For 13 crystals of three elements, we calculated the density, formation energy and volume per atom with LDA, using VASP, and the results are collected in the table below. The mean atomic mass is included for reference and is obtained from the formula alone, not from the calculations.

| crystal | density (g/cm³) | formation energy (eV/atom) | mean atomic mass (u) | volume per atom (Å³) |
|---|---|---|---|---|
| Cr3SnO8 (C2/m) | 5.715 | -2.1340 | 33.56 | 9.7 |
| Hf3VO8 (Pmm2) | 9.743 | -3.5661 | 59.53 | 10.1 |
| Ir3RuO8 (C2/m) | 10.786 | -1.2714 | 67.14 | 10.3 |
| Hf3NbO8 (P-4m2) | 10.062 | -3.6808 | 63.03 | 10.4 |
| ScTiO3 (R3c) | 4.426 | -3.5996 | 28.16 | 10.6 |
| TaVO5 (Pm) | 6.209 | -2.8336 | 44.56 | 11.9 |
| Co3Pd3Sn2 (R3m) | 10.880 | -0.1074 | 91.68 | 14.0 |
| HfTi3Si4 (P2_1/m) | 6.093 | -0.8548 | 54.30 | 14.8 |
| MgNbPt2 (P4/mmm) | 13.749 | -0.7905 | 126.84 | 15.3 |
| Hf2Si3Ge (C2) | 8.961 | -0.5843 | 85.64 | 15.9 |
| Co5CuSn6 (P-3m1) | 9.098 | -0.1142 | 89.21 | 16.3 |
| CsAu4Se3 (P4/mmm) | 10.370 | -0.0865 | 144.71 | 23.2 |
| SrMg4Ti (P-6m2) | 2.545 | 0.1971 | 38.78 | 25.3 |

Among these crystals, SrMg4Ti has the largest volume per atom at 25.3 Å³, while Cr3SnO8 has the smallest at 9.7 Å³. Crystals with a higher formation energy tend to have a larger volume per atom as well. The trend does not hold for Cr3SnO8 and Hf3NbO8. Although the formation energy of Cr3SnO8, -2.1340 eV/atom, is higher than that of Hf3NbO8, -3.6808 eV/atom, its volume per atom is smaller, at 9.7 Å³ against 10.4 Å³. The same kind of exception also appears for Ir3RuO8 and ScTiO3, where the higher formation energy belongs to Ir3RuO8 (-1.2714 eV/atom against -3.5996 eV/atom) and yet the volume per atom of Ir3RuO8 is smaller, at 10.3 Å³ compared with 10.6 Å³ for ScTiO3. Averaged over the 6 crystals that contain oxygen, the volume per atom is 10.5 Å³, compared with 17.8 Å³ for the remaining ones.